### Band gap and electron affinity of films with (110) faces

Below are 12 films with (110) faces with their band gap and electron affinity. We computed them with PBEsol, using Quantum ESPRESSO.

```
crystal,crystal structure,film,band gap (eV),electron affinity (eV)
Sc4InN5(110),I4/mmm,4.5 Å,1.10,2.66
KTi2AlO6(110),Amm2,6.4 Å,0.59,3.35
SiC(110),zinc blende,"12.3 Å, H-capped",1.69,3.39
Si2N2O(110),Cmc2_1,4.7 Å,3.38,3.45
Ga2InP3(110),Cmc2_1,3.9 Å,2.15,3.59
Mg2ZnCdO4(110),P4mm,11.0 Å,1.05,3.62
GeSn(110),zinc blende,"8.6 Å, H-capped",0.67,3.79
Si(110),diamond,"11.5 Å, H-capped",0.86,3.80
GaCuTe2(110),–,"8 Å, Te at the surface",0.81,3.92
Pb2TeSe(110),Pmc2_1,9.5 Å,0.36,4.11
GaN(110),zinc blende,6.4 Å,1.66,4.20
BeSe(110),zinc blende,5.4 Å,1.68,4.43
```

In electron affinity, Sc4InN5(110) sits at the bottom with 2.66 eV. BeSe(110) sits at the top with 4.43 eV. The electron affinity and the band gap show no clear relation in this table. With 3.39 eV and 3.45 eV, SiC(110) and Si2N2O(110) are nearly equal in electron affinity. Their band gap is not: 1.69 eV versus 3.38 eV.